### Calculated mean nearest-neighbour distance, elastic constant C33 and shear modulus of crystals that contain tantalum

This table holds calculated values of the mean nearest-neighbour distance, elastic constant C33 and shear modulus for 13 crystals that contain tantalum. All calculations used PET-MAD-S 1.6 and were run in UPET 0.3.1.

| crystal | mean nearest-neighbour distance (Å) | C33 (GPa) | shear modulus (GPa) |
|---|---|---|---|
| HfTaNbN3 (I4mm) | 2.1900 | 426 | 123.01 |
| Ta3WMo4N4 (P4mm) | 2.1817 | 437 | 141.63 |
| TaN (P-62m) | 2.0799 | 624 | 175.19 |
| TaNb6P7 (R-3m) | 2.4889 | 198 | 57.03 |
| SrTa3C6 (R3m) | 1.7196 | 214 | 37.90 |
| Zr2HfTa2N5 (R-3m) | 2.2328 | 341 | 110.83 |
| Hf2Ta3C5 (R-3m) | 2.2540 | 376 | 155.35 |
| Ta2N (P-31m) | 2.1503 | 349 | 113.72 |
| LiTaNCl (P-6m2) | 2.2641 | 68 | 37.59 |
| TaP (I4_1md) | 2.5258 | 237 | 98.33 |
| Ta4MoC5 (R-3m) | 2.2137 | 384 | 140.29 |
| TaSF2 (P4/mmm) | 2.1096 | 370 | 43.17 |
| HfTa2C3 (P-3m1) | 2.2469 | 363 | 147.89 |

Of all entries, TaN has the highest shear modulus (175.19 GPa), while LiTaNCl has the lowest (37.59 GPa). As a rule, the shear modulus tends to be higher where the elastic constant C33 is higher. Against the tendency, the shear modulus of HfTaNbN3 is lower than that of HfTa2C3 (123.01 GPa against 147.89 GPa), even though HfTaNbN3 has the higher elastic constant C33 (426 GPa against 363 GPa).